I ran CHGNet 0.3.0 calculations in the chgnet package for 10 crystals that contain lead and collected their volume per atom and density in the table below. I derived the mean atomic mass from each formula. It is not an output of the calculations.

```
crystal     structure  volume per atom (Å³)  density (g/cm³)  mean atomic mass (u)
WPb2           P6_422                 23.72           13.959                 199.4
RhPb           P6/mmm                 21.72           11.854                 155.1
SnPbTe2        P4/mmm                 34.18            7.058                 145.3
Pb2SeS         P4/nmm                 28.75            7.586                 131.4
ScTaGe2Pb2         C2                 21.86            9.945                 130.9
Pb6SeS5         P-3m1                 27.65            7.420                 123.5
PbO2           rutile                 14.78            8.957                  79.7
ZrHfPb2O6        Pmm2                 14.93            8.676                  78.0
KNaPbN2         P-4m2                 20.92            4.719                  59.5
Ba3Ti2PbO9       Amm2                 14.34            6.632                  57.3
```

Of all entries, SnPbTe2 shows the largest volume per atom (34.18 Å³), while Ba3Ti2PbO9 shows the smallest volume per atom (14.34 Å³). The data show a positive link between mean atomic mass and volume per atom, although some crystals may not follow it. An example against the trend: RhPb has a higher mean atomic mass than Pb6SeS5, 155.1 u compared with 123.5 u, and still a smaller volume per atom, 21.72 Å³ compared with 27.65 Å³.

Calculations of this kind cannot tell me whether every crystal here can be made, and some are known only on paper.